# Table of volume per atom and density for elemental crystals

Here I have collected volume per atom and density for 9 elemental crystals. All values were calculated with rev-vdW-DF2, using VASP.

<table>
<tr><th>crystal</th><th>structure</th><th>volume per atom (Å³)</th><th>density (g/cm³)</th></tr>
<tr><td>Sb</td><td>hcp</td><td>27.134</td><td>7.45</td></tr>
<tr><td>Sb</td><td>R-3m</td><td>29.682</td><td>6.81</td></tr>
<tr><td>Te</td><td>C2/m</td><td>32.246</td><td>6.57</td></tr>
<tr><td>Se</td><td>C2/m</td><td>22.763</td><td>5.76</td></tr>
<tr><td>Se</td><td>C222_1</td><td>28.365</td><td>4.62</td></tr>
<tr><td>P</td><td>R-3m</td><td>16.122</td><td>3.19</td></tr>
<tr><td>Si</td><td>I4_1/amd</td><td>15.445</td><td>3.02</td></tr>
<tr><td>Be</td><td>hcp</td><td>7.936</td><td>1.89</td></tr>
<tr><td>Mg</td><td>hcp</td><td>22.640</td><td>1.78</td></tr>
</table>

Te has the largest volume per atom here, at 32.246 Å³, and Be the smallest, at 7.936 Å³. On the whole, the volume per atom rises with the density: where the density is higher, the volume per atom is mostly larger too. For Sb (hcp) and Te the order is different: Sb (hcp) has the higher density (7.45 g/cm³ versus 6.57 g/cm³), while its volume per atom (27.134 Å³) is smaller than that of Te (32.246 Å³). Mean atomic mass in u divided by volume per atom in Å³, times 1.6605, gives the density in g/cm³.